Here we have 12 crystals of space group P-4m2 that contain carbon, and the table gives their transverse speed of sound, elastic constant C44 and density as we calculate them with MACE-MPA-0 in MACE 0.3.16.

```
crystal,transverse speed of sound (km/s),C44 (GPa),density (g/cm³)
TiSi3C4,5.21,119.2,3.33
WGeC2,2.64,77.7,9.38
Mg2Fe3Co3C2,3.63,71.3,6.27
Al2CS,4.70,64.0,2.66
MoSiC2,3.60,58.0,5.32
NbSi3C4,4.20,56.6,4.10
TaSnC2,2.03,38.8,8.59
Mg2Co3Pd3C2,2.62,38.1,7.67
NbSiC2,2.79,36.8,4.94
NbSnC2,2.28,34.0,6.26
ZrSnC2,1.99,30.6,5.98
GePb2C,1.44,23.2,8.30
```

The density runs from 2.66 g/cm³ for Al2CS up to 9.38 g/cm³ for WGeC2. When the transverse speed of sound goes up, the density mostly goes down. Not every pair follows it. WGeC2 has a transverse speed of sound of 2.64 km/s and ZrSnC2 one of 1.99 km/s, but the density of WGeC2 is 9.38 g/cm³, which is higher than the 5.98 g/cm³ of ZrSnC2. Group the 4 crystals that contain silicon together, and their mean density comes to 4.42 g/cm³. The rest come to 6.89 g/cm³.